**Crystals with the bcc structure: lattice parameter a, density and elastic constant C11**

For each of 14 crystals with the bcc structure, the table gives the lattice parameter a, density and elastic constant C11 as calculated with PET-MAD-S 1.6 in UPET 0.3.1.

| crystal | a (Å) | density (g/cm³) | C11 (GPa) |
|---|---|---|---|
| Rb | 5.72 | 1.5 | 2.56 |
| Na | 4.22 | 1.0 | 10.63 |
| Li | 3.50 | 0.5 | 13.34 |
| Ba | 5.01 | 3.6 | 14.10 |
| Ca | 4.41 | 1.6 | 22.06 |
| In | 3.75 | 7.2 | 28.28 |
| Zr | 3.59 | 6.5 | 55.32 |
| Bi | 3.96 | 11.2 | 61.88 |
| Ag | 3.27 | 10.2 | 75.48 |
| Nb | 3.32 | 8.5 | 142.62 |
| Pd | 3.11 | 11.7 | 157.76 |
| Ta | 3.31 | 16.6 | 166.51 |
| V | 3.00 | 6.3 | 181.19 |
| Mo | 3.16 | 10.1 | 309.38 |

Where the elastic constant C11 is higher, the density is mostly higher too. Compare V with Bi: the elastic constant C11 is 181.19 GPa against 61.88 GPa, so higher for V, while the density of V is lower, 6.3 g/cm³ against 11.2 g/cm³. Another exception is Mo. Although it has a higher elastic constant C11 than Pd (309.38 GPa compared with 157.76 GPa), its density of 10.1 g/cm³ is lower than the 11.7 g/cm³ found for Pd. Values of density range from 0.5 g/cm³ for Li to 16.6 g/cm³ for Ta.